Computed values of density, mean nearest-neighbour distance and density of states near the Fermi level, crystals that contain titanium

Here you find 13 crystals that contain titanium, each with its density, mean nearest-neighbour distance and density of states near the Fermi level. These numbers come from vdW-DF-cx calculations run in SIESTA 5.4.2.

| crystal | density (g/cm³) | mean nearest-neighbour distance (Å) | DOS within 0.2 eV of the Fermi level (states/eV per atom) |
|---|---|---|---|
| TiIrO4 (Cmmm) | 7.92 | 1.9731 | 0.367 |
| TiNbO4 (Cmmm) | 5.09 | 1.9867 | 0.559 |
| Ti2N (rutile) | 4.98 | 2.0636 | 0.481 |
| Sr2TiTaO6 (P4/mmm) | 6.64 | 2.1289 | 0.198 |
| TiNi3Si3Ge (Pm) | 5.91 | 2.3718 | 0.567 |
| SrTiNi2P2 (R3m) | 5.12 | 2.3835 | 0.381 |
| TiS (NiAs type) | 4.56 | 2.4642 | 0.589 |
| HfTiV2Si4 (R3m) | 6.10 | 2.5136 | 0.773 |
| ZrTiSi2 (Cmmm) | 5.01 | 2.6437 | 0.536 |
| ZrTiGe2 (P-6m2) | 6.28 | 2.6445 | 0.220 |
| TiRu (CsCl type) | 8.67 | 2.6465 | 0.262 |
| TiOs (CsCl type) | 13.66 | 2.6591 | 0.191 |
| Hf2TiTe6 (P-3m1) | 7.56 | 2.8465 | 0.373 |

On the whole, a higher density of states near the Fermi level tends to come with a lower density. An exception: HfTiV2Si4 has a density of states near the Fermi level of 0.773 states/eV per atom and Ti2N one of 0.481 states/eV per atom, so the density of states near the Fermi level of HfTiV2Si4 is higher. Even so, the density of HfTiV2Si4 (6.10 g/cm³) is higher than that of Ti2N (4.98 g/cm³). The density of states near the Fermi level is highest for HfTiV2Si4 (0.773 states/eV per atom) and lowest for TiOs (0.191 states/eV per atom). Averaged over the 3 crystals that contain silicon, the density of states near the Fermi level is 0.625 states/eV per atom. For the remaining crystals the mean is 0.362 states/eV per atom.